Calculated band gap and elastic constant C33 of crystals that contain beryllium

The table lists band gap and elastic constant C33 for 12 crystals that contain beryllium. All values were calculated with PBEsol in the unnamed code.

| crystal | structure | band gap (eV) | C33 (GPa) |
|---|---|---|---|
| Be4CdSe2S3 | R3m | 2.09 | 183.49 |
| Be2GaCuS4 | I-42m | 2.09 | 140.91 |
| ZnBeTe2 | I-42d | 1.94 | 82.31 |
| Be2InCuS4 | I-42m | 1.63 | 129.03 |
| ZnBe3SeS3 | R3m | 1.37 | 188.40 |
| BeAg2GeS4 | I-4 | 1.34 | 88.46 |
| BeAl2SiAs4 | I-42m | 1.05 | 125.18 |
| MgBeSi2As4 | I-4 | 1.05 | 107.34 |
| BeCd2Se3 | P3m1 | 0.86 | 117.04 |
| MgBeGe2As4 | I-4 | 0.50 | 100.65 |
| BeCdHgSe3 | P3m1 | 0.21 | 119.12 |
| MgBe3 | P-6m2 | 0.00 | 211.95 |

In this table, the band gap does not follow the elastic constant C33 in any clear way. The elastic constant C33 is highest for MgBe3 (211.95 GPa) and lowest for ZnBeTe2 (82.31 GPa). The band gaps here come from PBEsol. Such band gaps are usually smaller than measured ones.